The table below gives the net spin moment per atom and density of states near the Fermi level of 11 crystals of space group P-3m1, which I calculated with PBEsol in FLEUR. The crystal structures were relaxed beforehand with PBE.

```
crystal   net moment per atom (μB)  DOS within 0.2 eV of the Fermi level (states/eV per atom)
MnFe3Co2                      2.15                                                      0.946
FeCo2                         1.94                                                      1.016
VMnBi2                        1.35                                                      0.966
Nd2SeO2                       1.20                                                      4.937
NbMnBi2                       0.94                                                      0.548
VMnAs2                        0.83                                                      0.761
HfCrN2                        0.60                                                      0.327
MnCrP2                        0.33                                                      0.619
Hf2CrN3                       0.32                                                      0.330
FeNi3Si2                      0.15                                                      0.584
YTiAl2O6                      0.10                                                      0.283
```

Of all entries, Nd2SeO2 shows the highest density of states near the Fermi level (4.937 states/eV per atom) and YTiAl2O6 the lowest (0.283 states/eV per atom). I see a general tendency for net spin moment per atom and density of states near the Fermi level to increase together. MnFe3Co2 goes against this. Its net spin moment per atom is larger than that of Nd2SeO2 (2.15 μB against 1.20 μB), yet its density of states near the Fermi level is lower (0.946 states/eV per atom against 4.937 states/eV per atom).